## Point defects in crystals that contain antimony: calculated distance to the site's neighbours and change in volume per atom

Calculated values of the distance to the site's neighbours and change in volume per atom are reported here for 15 point defects in crystals that contain antimony. All calculations were carried out in VASP at the PBE level.

| crystal | crystal structure | defect | mean distance to neighbours (Å) | change in volume (%) |
|---|---|---|---|---|
| Al6Sb3As2P | P3m1 | Si-doped, cell of 48 atoms | 2.433 | -1.30 |
| Al2GaSb2As | P3m1 | Si-doped, cell of 24 atoms | 2.442 | -2.48 |
| GaInSbP | Pmm2 | Si-doped, cell of 32 atoms | 2.516 | -1.88 |
| NiSb3 | Im-3 | 12.5% Fe | 2.542 | -0.83 |
| Ga4Sb3As | R3m | 25% Si | 2.645 | 0.90 |
| CdSnSbP | R3m | As-doped, cell of 28 atoms | 2.664 | 0.73 |
| AlInSbAs | R3m | Mg-doped, cell of 28 atoms | 2.680 | -0.94 |
| AlGa3Sb4 | P-43m | Ge-doped, cell of 32 atoms | 2.745 | 1.00 |
| Al2Ga3Sb5 | Cm | 11.1% Mg | 2.781 | 0.76 |
| Al2GaIn2Sb5 | R3m | Ge-doped, cell of 30 atoms | 2.782 | 0.66 |
| SrCu2Sb2 | Cmme | Ag-doped, cell of 30 atoms | 2.843 | 1.47 |
| K2Pb2SbP | P3m1 | Ge-doped, cell of 24 atoms | 2.881 | 0.91 |
| Al2SbAs | P-4m2 | Pb-doped, cell of 32 atoms | 2.885 | 2.47 |
| Ga3In3Sb4P2 | C222 | Pb-doped, cell of 24 atoms | 2.918 | 1.53 |
| Hf5Sb4 | P6_3/mcm | W-doped, cell of 36 atoms | 3.192 | -0.64 |

The smallest distance to the site's neighbours was calculated for Si-doped Al6Sb3As2P and the largest for W-doped Hf5Sb4, with values of 2.433 Å and 3.192 Å respectively. Crystals with a larger distance to the site's neighbours tend to have a larger change in volume per atom as well. Against the trend, a larger distance to the site's neighbours is found for W-doped Hf5Sb4 than for Ge-doped AlGa3Sb4 (3.192 Å and 2.745 Å), whereas the change in volume per atom of W-doped Hf5Sb4 is smaller: -0.64 %, compared with 1.00 %.